### Calculated maximum zone-centre phonon frequency without LO shift and lattice parameter c of crystals of space group I-42m

Calculated maximum zone-centre phonon frequency without LO shift and lattice parameter c are tabulated for 10 crystals of space group I-42m. Calculations were done with PBE in CP2K.

```
crystal     max. phonon at Γ, no LO shift (cm⁻¹)  c (Å)
Ga4SbAs2P                                    329  11.60
Al4SbAs2P                                    394  11.57
NiSi3P4                                      493  10.44
Al4As3P                                      396  11.36
Al4SbAs3                                     365  11.72
HfZnCu2Se4                                   228  11.41
KScTi2O6                                     761   7.84
CrCu2SnS4                                    360  10.46
SrCaTi2O6                                    794   7.90
ZrZnCu2Se4                                   254  11.40
```

Where the maximum zone-centre phonon frequency without LO shift is higher, the lattice parameter c is usually smaller. Compare Al4SbAs3 (maximum zone-centre phonon frequency without LO shift 365 cm⁻¹, lattice parameter c 11.72 Å) with HfZnCu2Se4 (maximum zone-centre phonon frequency without LO shift 228 cm⁻¹, lattice parameter c 11.41 Å). Al4SbAs3 has the higher maximum zone-centre phonon frequency without LO shift, yet the larger lattice parameter c. Of all entries, SrCaTi2O6 has the highest maximum zone-centre phonon frequency without LO shift (794 cm⁻¹) and HfZnCu2Se4 the lowest (228 cm⁻¹).

Calculations of this kind do not show whether all of these crystals can be made. Some exist only on paper.